Calculations with rev-vdW-DF2 in VASP gave the layer spacing, ionisation energy, minimum direct gap and electron affinity of 14 sheets that contain antimony, which are collected in the table.

| crystal | form | layer spacing (Å) | ionisation energy (eV) | minimum direct gap (eV) | electron affinity (eV) |
|---|---|---|---|---|---|
| SbAsO4 | 2 layers | 5.42 | 6.67 | 3.20 | 3.5 |
| LiSbO2 | 2 layers | 4.33 | 4.87 | 2.14 | 3.6 |
| Sb2S2O | 2 layers | 5.33 | 5.41 | 1.53 | 3.9 |
| Bi3SbTe6 | 2 layers | 10.29 | 5.19 | 0.52 | 4.7 |
| SnBiSbTe4 | turned 180°, Te over Sb | 14.16 | 5.00 | 0.48 | 4.5 |
| BiSb3Te6 | 2 layers | 10.24 | 5.01 | 0.46 | 4.6 |
| GeSb2Te4 | 2 layers | 13.90 | 4.74 | 0.42 | 4.4 |
| Sb6Te7Se2 | 2 layers | 10.10 | 5.06 | 0.41 | 4.7 |
| PbSb2Te4 | parallel, Te over a deeper Te | 13.97 | 4.95 | 0.39 | 4.6 |
| Sn2BiSb3Te8 | 2 layers | 13.91 | 4.93 | 0.38 | 4.5 |
| BiSb3Se6 | 2 layers | 9.57 | 5.54 | 0.38 | 5.2 |
| Sb4Te3Se3 | 2 layers | 9.90 | 5.16 | 0.36 | 4.9 |
| SnSb2Te4 | parallel, Te over a deeper Te | 13.87 | 4.87 | 0.34 | 4.5 |
| CoSbS3 | 2 layers | 6.08 | 5.38 | 0.18 | 5.2 |

- The data indicate that a smaller minimum direct gap is usually found alongside a larger electron affinity.
- One departure from this concerns Bi3SbTe6 and Sn2BiSb3Te8. Although the electron affinity of Bi3SbTe6 is larger, at 4.7 eV against 4.5 eV, its minimum direct gap is larger, at 0.52 eV against 0.38 eV.
- The 3 crystals that contain oxygen have a mean electron affinity of 3.7 eV. The others have a mean of 4.7 eV.